### Calculated surface energy and mean nearest-neighbour distance of films that contain oxygen

The table below gives the surface energy and mean nearest-neighbour distance of 8 films that contain oxygen, all calculated with MACE-MPA-0 in MACE.

```
crystal,crystal structure,film,surface energy (J/m²),mean nearest-neighbour distance (Å)
CoPtSeO(11-20),R3m,4.7 Å,0.34,2.074
Mg4Sb2O(001),I4/mmm,14.4 Å,0.39,2.400
CeO2(100),I4_1/amd,8.5 Å,0.60,2.161
LaTaO4(010),Cmc2_1,14.7 Å,0.70,2.035
Ga2O3(0001),R-3c,6.7 Å,0.90,1.880
MgZn2O3(11-20),P3m1,9.7 Å,1.07,1.952
NaLiTi2O4(010),C2/m,4.4 Å,1.20,2.002
SiO2(100),Pna2_1,10.2 Å,1.81,1.586
```

On the whole, crystals with a larger mean nearest-neighbour distance have a lower surface energy, though not without exceptions. NaLiTi2O4(010) goes against this: its mean nearest-neighbour distance is larger than that of Ga2O3(0001) (2.002 Å against 1.880 Å), yet its surface energy is higher (1.20 J/m² against 0.90 J/m²). The mean nearest-neighbour distance is largest for Mg4Sb2O(001), at 2.400 Å, and smallest for SiO2(100), at 1.586 Å.